Mean nearest-neighbour distance and density of crystals that contain bismuth

The mean nearest-neighbour distance and density of 16 crystals that contain bismuth were calculated with PET-OMAD-S in UPET 0.3.1, and the results are collected in the following table. The mean atomic mass listed in the table is obtained from the formula and does not depend on the calculations.

| crystal | mean atomic mass (u) | mean nearest-neighbour distance (Å) | density (g/cm³) |
|---|---|---|---|
| Al2BiP (R3m) | 73.5 | 2.47 | 4.8 |
| Nb2BiAsS4 (P-3m1) | 74.7 | 2.51 | 6.2 |
| Ge2BiSb3Se8 (C222) | 96.5 | 2.78 | 6.2 |
| BiSb (zinc blende) | 165.4 | 3.04 | 6.4 |
| Ga2BiSb (P-4m2) | 117.5 | 2.68 | 6.5 |
| GaInBiAs (R3m) | 117.1 | 2.62 | 6.5 |
| GaBiSbP (Pmm2) | 107.9 | 2.60 | 6.6 |
| NaBiO2 (C2/c) | 66.0 | 2.20 | 7.2 |
| Y4AlPd4Bi (P4/m) | 101.7 | 2.82 | 7.9 |
| InBBi2 (R3m) | 135.9 | 2.55 | 8.5 |
| Zr3Bi (P6_3/mmc) | 120.7 | 3.10 | 9.0 |
| InBi (Pmmn) | 161.9 | 3.10 | 9.3 |
| PbBi (CsCl type) | 208.1 | 3.39 | 11.5 |
| HfTiCuBi3 (Pmm2) | 152.8 | 2.89 | 11.5 |
| PtBiSe (P2_13) | 161.0 | 2.65 | 12.0 |
| Hf6W6BiSb3 (R3) | 171.8 | 2.71 | 15.4 |

Mean nearest-neighbour distance and mean atomic mass are positively correlated in this set: crystals whose mean nearest-neighbour distance is larger mostly have a higher mean atomic mass. Compared with InBBi2, Ge2BiSb3Se8 combines a larger mean nearest-neighbour distance (2.78 Å versus 2.55 Å) with a lower mean atomic mass (96.5 u versus 135.9 u), contrary to the tendency stated above. Nb2BiAsS4 and InBBi2 have nearly the same mean nearest-neighbour distance (2.51 Å and 2.55 Å) but clearly different mean atomic masses (74.7 u and 135.9 u). The largest mean nearest-neighbour distance in the table belongs to PbBi (3.39 Å), the smallest mean nearest-neighbour distance to NaBiO2 (2.20 Å).